Crystals that contain zirconium: formation energy and density of states near the Fermi level

Each row is one of 11 crystals that contain zirconium. The columns give the formation energy and density of states near the Fermi level. These are calculated values, obtained with LDA in SIESTA.

| crystal | structure | formation energy (eV/atom) | DOS within 0.2 eV of the Fermi level (states/eV per atom) |
|---|---|---|---|
| ZrPt3 | Cu3Au type | -1.0821 | 0.162 |
| ZrTiSe4 | P-3m1 | -1.2837 | 0.230 |
| Zr2HfS6 | Immm | -1.6276 | 0.239 |
| BaZrNbSnO6 | P4mm | -3.0536 | 0.267 |
| Zr5CN4 | I4/m | -2.1600 | 0.286 |
| Zr2SiGe | Pmmm | -0.6699 | 0.426 |
| ZrTiC | R3m | -0.6888 | 0.501 |
| Zr2TiVSi4 | Pmm2 | -0.5855 | 0.515 |
| ZrGeSnC | P3m1 | 0.4253 | 0.616 |
| ZrReTe2S2 | P-6m2 | -0.7079 | 0.882 |
| ZrTa | R-3m | 0.2650 | 1.337 |

The highest formation energy belongs to ZrGeSnC (0.4253 eV/atom). The lowest formation energy belongs to BaZrNbSnO6 (-3.0536 eV/atom). Sorting by formation energy roughly sorts by density of states near the Fermi level too. Crystals with a higher formation energy mostly have a higher density of states near the Fermi level. One exception is ZrPt3. It has a higher formation energy than BaZrNbSnO6 (-1.0821 eV/atom against -3.0536 eV/atom), but its density of states near the Fermi level is lower (0.162 states/eV per atom against 0.267 states/eV per atom).